For 8 mercury-doped crystals, the table gives the gap between filled and empty levels and change in volume per atom. These are calculated values, obtained with r2SCAN+D3(BJ)-ATM in the unnamed plane-wave code.

```
crystal,crystal structure,defect,gap between filled and empty levels (eV),change in volume (%)
CdAg2SnSeS3,Cm,"Hg-doped, cell of 32 atoms",0.000,1.4
LaGaO3,R-3c,"Hg-doped, cell of 30 atoms",0.000,4.8
CdSiAs2,I-42d,"Hg-doped, cell of 40 atoms",1.067,0.0
TiZnO3,R-3,"Hg-doped, cell of 40 atoms",3.254,2.3
GaCuSe2,I-42d,"Hg-doped, cell of 32 atoms",0.000,1.4
ZnF2,rutile,"Hg-doped, cell of 48 atoms",3.659,2.5
CdTe,wurtzite,"Hg-doped, cell of 36 atoms",1.138,0.0
GaS,P6_3/mmc,"Hg-doped, cell of 32 atoms",0.000,-0.2
```

Taking only the 3 crystals that contain gallium, the mean gap between filled and empty levels is 0.000 eV. The remaining crystals average 1.824 eV. The change in volume per atom and the gap between filled and empty levels do not show any clear connection across these crystals.